## Mean nearest-neighbour distance, formation energy and density of crystals that contain gallium

We look at 9 crystals that contain gallium. The table gives their mean nearest-neighbour distance, formation energy and density. The values were calculated in UPET with PET-MAD-S 1.6.

```
crystal           mean nearest-neighbour distance (Å)  formation energy (eV/atom)  density (g/cm³)
Li2GaPt (F-43m)                                 2.603                      −0.704              8.5
GaIn5As3P3 (Cm)                                 2.525                      −0.383              5.1
Al2Ga3P5 (R3m)                                  2.362                      −0.607              3.4
GaIn2Sb2P (C2/m)                                2.628                       0.004              6.1
AlGa2AsP2 (Imm2)                                2.384                      −0.552              4.0
Ga5Sb4As (R3m)                                  2.593                      −0.261              5.5
GaIn2Sb2N (P3m1)                                2.416                       0.095              6.0
Ga2C3N6 (R-3c)                                  1.366                      −0.135              3.5
Ga2InAsP2 (P3m1)                                2.427                      −0.402              4.7
```

The mean nearest-neighbour distance ranges from 1.366 Å for Ga2C3N6 to 2.628 Å for GaIn2Sb2P. Sort the crystals by density. The mean nearest-neighbour distance then mostly grows as well. So a higher density tends to mean a larger mean nearest-neighbour distance. The trend fails for GaIn2Sb2N and GaIn5As3P3. Their density values are 6.0 g/cm³ and 5.1 g/cm³. Their mean nearest-neighbour distance values are 2.416 Å and 2.525 Å. The mean nearest-neighbour distance of GaIn2Sb2N is smaller, although its density is higher.